Collected below are 11 copper-doped crystals that contain iron and their substitution energy and maximum atomic spin moment, each value the result of a PBE calculation in VASP 6.6.1.

```
crystal,crystal structure,defect,substitution energy (eV),max. spin moment of an atom (μB)
Li3FeN2,Ibam,"Cu-doped, cell of 24 atoms",1.95,1.0
VFeB2,Amm2,"Cu-doped, cell of 28 atoms",1.54,1.6
HfFe2,cubic Laves,"Cu-doped, cell of 24 atoms",0.75,1.8
MnFe6Co,P4/mmm,"Cu-doped, cell of 32 atoms",0.72,2.4
Fe,I4/mmm,"Cu-doped, cell of 32 atoms",0.71,1.8
FeCo3B2,Fmm2,"Cu-doped, cell of 36 atoms",0.68,2.2
FeNiB,Amm2,"Cu-doped, cell of 24 atoms",0.64,2.1
Fe3Co2Ni,P4/mmm,"Cu-doped, cell of 24 atoms",0.39,2.8
FeNi,Cmmm,"Cu-doped, cell of 36 atoms",0.24,2.7
Fe6NiPt,Fm-3m,"Cu-doped, cell of 32 atoms",0.23,2.6
FeCoPd2,Pmmm,"Cu-doped, cell of 32 atoms",0.09,3.1
```

Looking at maximum atomic spin moment alone, Cu-doped FeCoPd2 leads with 3.1 μB, and Cu-doped Li3FeN2 trails with 1.0 μB. By and large, the larger the maximum atomic spin moment, the lower the substitution energy. The tendency has exceptions, among them Cu-doped MnFe6Co and Cu-doped FeNiB. Although the maximum atomic spin moment of Cu-doped MnFe6Co is larger, at 2.4 μB against 2.1 μB, its substitution energy is higher: 0.72 eV against 0.64 eV. A further case is Cu-doped Fe3Co2Ni set beside Cu-doped Fe6NiPt. Here the larger maximum atomic spin moment belongs to Cu-doped Fe3Co2Ni, 2.8 μB against 2.6 μB, yet Cu-doped Fe3Co2Ni comes out with a substitution energy of 0.39 eV, which is higher than the 0.23 eV of Cu-doped Fe6NiPt. The 4 crystals that contain cobalt have a mean maximum atomic spin moment of 2.6 μB, the others one of 1.9 μB. Energies of the defects, all neutral, are given for atoms exchanged with the pure elements.